# Crystals of space group P6_222 and their formation energy and volume per atom

Below you'll find the formation energy and volume per atom of 8 crystals of space group P6_222. Everything was calculated in VASP at the PBE level. The mean atomic mass follows directly from the chemical formula, so no calculation was needed for it.

\begin{tabular}{lrrr}
\hline
crystal & mean atomic mass (u) & formation energy (eV/atom) & volume per atom (Å³) \\
\hline
WPb2 & 199 & 1.09 & 22.8 \\
LuCo2B & 76 & -0.38 & 12.7 \\
LuNi2B & 76 & -0.56 & 13.0 \\
TaAs2 & 110 & -0.09 & 17.0 \\
CrMoSn4 & 104 & 0.08 & 20.6 \\
LaNi2B & 67 & -0.37 & 14.6 \\
Mg4MnRh & 43 & -0.11 & 19.2 \\
MoSn2 & 111 & 0.19 & 19.9 \\
\hline
\end{tabular}

The largest volume per atom in the table belongs to WPb2, at 22.8 Å³, and the smallest to LuCo2B, at 12.7 Å³. There's a general trend here: the higher the formation energy, the larger the volume per atom, more or less. LuCo2B and LuNi2B don't follow the trend. The formation energy of LuCo2B is -0.38 eV/atom, that of LuNi2B -0.56 eV/atom, yet LuCo2B has the smaller volume per atom: 12.7 Å³ against 13.0 Å³.